## Calculated volume per atom and density of crystals that contain cobalt

For this numerical experiment the volume per atom and density of 10 crystals that contain cobalt were calculated with WC, using GPAW 26.7.0, and the results are collected in the following table. The mean atomic mass in the table is not a result of the calculations but follows directly from the chemical formula.

| crystal | structure | volume per atom (Å³) | mean atomic mass (u) | density (g/cm³) |
|---|---|---|---|---|
| TiCoSb | half-Heusler | 16.5 | 76 | 7.683 |
| Co2RuMo | P4/mmm | 12.2 | 79 | 10.753 |
| CoSi | P2_13 | 10.7 | 44 | 6.765 |
| ZrCoSb | half-Heusler | 18.2 | 91 | 8.254 |
| CaCo2Se4 | spinel | 20.9 | 68 | 5.379 |
| ZrCo6Si6 | P6/mmm | 11.8 | 47 | 6.617 |
| Ca2CoWO6 | Fm-3m | 11.7 | 42 | 5.962 |
| TaCo | CsCl type | 14.1 | 120 | 14.145 |
| ZrCo6Ge6 | P6/mmm | 12.9 | 68 | 8.729 |
| MnCo2Ge | Heusler | 11.4 | 61 | 8.909 |

- Crystals with a higher mean atomic mass tend to have a larger volume per atom as well, although the trend is not strict.
- One pair that departs from this trend is TaCo and CaCo2Se4. Although the mean atomic mass of TaCo is higher (120 u compared with 68 u), its volume per atom of 14.1 Å³ is smaller than the 20.9 Å³ found for CaCo2Se4.
- The volume per atom spans a range from 10.7 Å³ for CoSi up to 20.9 Å³ for CaCo2Se4.